## Table of band gaps for crystals of space group Pm

This entry covers 8 crystals of space group Pm. Their band gaps come from LDA calculations run in GPAW with local orbitals. Each crystal structure had first been relaxed with r2SCAN, and these calculations build on that. The mean atomic mass in the table is not a calculated result. It follows directly from the formula.

```
crystal        mean atomic mass (u)  band gap (eV)
Mg2BeCd2HgS6                     56            1.4
Si5C7                            19            0.0
GaAl3N4                          26            3.6
Si5Ge7                           54            0.4
Pd2Pt2Si3Ge                      95            0.0
Mg2BeCd2HgTe6                   104            0.9
Mg2BeCd2HgSe6                    80            0.8
Si5Sn7                           81            0.0
```

- In the series Mg2BeCd2HgS6 1.4 eV, Mg2BeCd2HgSe6 0.8 eV, Mg2BeCd2HgTe6 0.9 eV, only one element changes, moving down its group, but the band gap follows no single direction.
- The mean atomic mass does not follow the band gap in any clear way here.
- Splitting the table helps here: 4 crystals contain silicon, with a mean band gap of 0.1 eV, against 1.7 eV for the others.